Table of c-axis lattice thermal conductivity at 300 K, Young's modulus and elastic constant C11 for crystals of space group R-3m that contain oxygen

This table gives calculated c-axis lattice thermal conductivity at 300 K, Young's modulus and elastic constant C11 for 12 crystals of space group R-3m that contain oxygen. The calculations used PET-OMAD-S and were run in UPET.

| crystal | c-axis lattice thermal conductivity at 300 K (W/(m K)) | Young's modulus (GPa) | C11 (GPa) |
|---|---|---|---|
| RbTlO2 | 2.76 | 78 | 122.7 |
| NaTlO2 | 3.51 | 100 | 160.0 |
| GaIn3Cd2O8 | 11.45 | 107 | 210.0 |
| Mg2GaIn3O8 | 15.79 | 151 | 228.7 |
| CaMgO2 | 15.87 | 207 | 233.7 |
| Zn2GaIn3O8 | 13.70 | 166 | 244.7 |
| Mg3ZnSn2O8 | 16.76 | 203 | 272.2 |
| Mg3ZnGe2O8 | 17.05 | 235 | 303.0 |
| NaCoO2 | 11.05 | 214 | 311.6 |
| Mg3ZnSi2O8 | 15.02 | 245 | 315.7 |
| LiCoO2 | 7.58 | 225 | 379.8 |
| LiAlO2 | 8.35 | 236 | 410.3 |

- A higher Young's modulus tends to go with a higher elastic constant C11, although the relation is not strict.
- Against this tendency, the elastic constant C11 of CaMgO2 is lower than that of Zn2GaIn3O8, 233.7 GPa as opposed to 244.7 GPa, even though CaMgO2 has the higher Young's modulus of the two (207 GPa as opposed to 166 GPa).
- A mean Young's modulus of 141 GPa is found for the 3 crystals that contain indium, against 194 GPa for all others in the table.